Formation energy, volume per atom and density for a set of crystals of space group Pm

I run PBE+D3(BJ) calculations in VASP for 10 crystals of space group Pm, and the table shows the resulting formation energy, volume per atom and density.

| crystal | formation energy (eV/atom) | volume per atom (Å³) | density (g/cm³) |
|---|---|---|---|
| W3MoTe7Se | -0.149 | 24.0 | 9.3 |
| Sb8TeSe5S6 | -0.301 | 25.4 | 5.5 |
| Nb2Re2TeSe7 | -0.497 | 20.7 | 8.3 |
| NbW3Te2Se6 | -0.498 | 21.3 | 8.9 |
| ReW3Se6S2 | -0.522 | 19.2 | 9.2 |
| TaGaSe2S2 | -0.688 | 22.0 | 6.0 |
| Nb2W2Se3S5 | -0.906 | 19.0 | 6.9 |
| HfSnSe2S2 | -0.924 | 23.8 | 6.0 |
| Ti3WSe5S3 | -0.964 | 19.7 | 5.7 |
| ZrHf3Te2Se6 | -1.203 | 25.6 | 7.3 |

Nb2W2Se3S5 has the smallest volume per atom, 19.0 Å³, and ZrHf3Te2Se6 the largest, 25.6 Å³. The density tells you little about the volume per atom here. The two show no clear link in this table. I use density equals mean atomic mass over volume per atom, with the mass in u, the volume in Å³ and a factor of 1.6605 to reach g/cm³. Averaged over the crystals that contain tungsten, 5 in all, the volume per atom is 20.6 Å³. For the rest it is 23.5 Å³.